Mean nearest-neighbour distance and minimum direct gap of crystals of three elements

The table below lists the mean nearest-neighbour distance and minimum direct gap of 7 crystals of three elements, all calculated with PBE in VASP.

| crystal | mean nearest-neighbour distance (Å) | minimum direct gap (eV) |
|---|---|---|
| NaMnAs (P4/nmm) | 2.6133 | 0.55 |
| YVO4 (I4_1/amd) | 1.8260 | 2.80 |
| Li8Te3O (Pm-3m) | 2.4257 | 1.66 |
| ZnSnN2 (R-3m) | 2.2488 | 0.62 |
| MgGeO3 (I4/mcm) | 1.9535 | 2.20 |
| MgSnO3 (Cm) | 2.0073 | 1.09 |
| RbGeI3 (cubic perovskite) | 3.2398 | 0.59 |

Of all the crystals here, RbGeI3 has the largest mean nearest-neighbour distance (3.2398 Å), while YVO4 has the smallest (1.8260 Å). Crystals with a larger mean nearest-neighbour distance tend to have a smaller minimum direct gap. Not every pair follows the trend. Compare Li8Te3O and ZnSnN2: the mean nearest-neighbour distance is 2.4257 Å for Li8Te3O and 2.2488 Å for ZnSnN2, while the minimum direct gap is 1.66 eV and 0.62 eV, so here the minimum direct gap is larger for the crystal whose mean nearest-neighbour distance is larger.